### Calculated values of density, formation energy and mean nearest-neighbour distance for crystals that contain phosphorus

This brief records the density, formation energy and mean nearest-neighbour distance calculated for 9 crystals that contain phosphorus. All values came from PET-OMat-S calculations run in UPET.

| crystal | structure | density (g/cm³) | formation energy (eV/atom) | mean nearest-neighbour distance (Å) |
|---|---|---|---|---|
| Mn3Ru3AsP2 | P-62m | 8.1 | -0.38 | 2.4165 |
| CaRu2P2 | I4/mmm | 6.2 | -0.91 | 2.5021 |
| GaIn5P6 | P31m | 4.5 | -0.26 | 2.4978 |
| BeInP | P4/nmm | 4.5 | -0.13 | 2.5015 |
| GaSb2AsP2 | P3m1 | 4.2 | 0.08 | 2.5383 |
| GaP | zinc blende | 4.0 | -0.42 | 2.3844 |
| Al3Ga3As4P2 | Cm | 4.0 | -0.44 | 2.4272 |
| AlGa2BP4 | R3m | 3.4 | -0.29 | 2.2214 |
| K4ZnAsP | R3m | 2.1 | -0.44 | 2.8907 |

No clear relation between the formation energy and the density appeared in this table. The formation energy was highest for GaSb2AsP2, with 0.08 eV/atom, and lowest for CaRu2P2, with -0.91 eV/atom.